**Computed mean nearest-neighbour distance, minimum direct gap, electron affinity and surface energy, films that contain indium**

For 9 films that contain indium, mean nearest-neighbour distance, minimum direct gap, electron affinity and surface energy were calculated with PBEsol, using the unnamed plane-wave code. The results are collected below.

```
crystal,crystal structure,film,mean nearest-neighbour distance (Å),minimum direct gap (eV),electron affinity (eV),surface energy (J/m²)
GaInP2(11-20),P3m1,6.0 Å,2.381,1.3,4.51,0.688
ScInS2(11-20),P6_3/mmc,7.3 Å,2.565,1.3,3.25,0.642
InAg2BS4(100),I-4,11.1 Å,2.115,1.2,3.78,0.674
AlGaIn2As4(010),Cm,10.4 Å,2.489,0.9,4.25,0.622
InCdAgSe3(010),Cm,10.7 Å,2.568,0.9,4.57,0.323
Al2GaInN4(100),I-4,4.6 Å,1.807,0.9,3.54,2.275
Sc3InN4(11-20),R-3m,8.0 Å,2.138,0.6,3.28,2.583
In6PN5(10-10),P31m,16.4 Å,2.162,0.3,4.76,1.298
In2CS(11-20),P3m1,5.7 Å,2.237,0.2,4.56,0.920
```

The largest mean nearest-neighbour distance belongs to InCdAgSe3(010) with 2.568 Å, the smallest mean nearest-neighbour distance to Al2GaInN4(100) with 1.807 Å. Crystals with larger mean nearest-neighbour distances mostly have lower surface energies. In6PN5(10-10) and InAg2BS4(100) go against this. In6PN5(10-10) has the larger mean nearest-neighbour distance (2.162 Å against 2.115 Å), yet its surface energy, 1.298 J/m², is higher than that of InAg2BS4(100), 0.674 J/m². The mean nearest-neighbour distance hardly separates Sc3InN4(11-20) (2.138 Å) from In6PN5(10-10) (2.162 Å), while the surface energy does, with 2.583 J/m² against 1.298 J/m².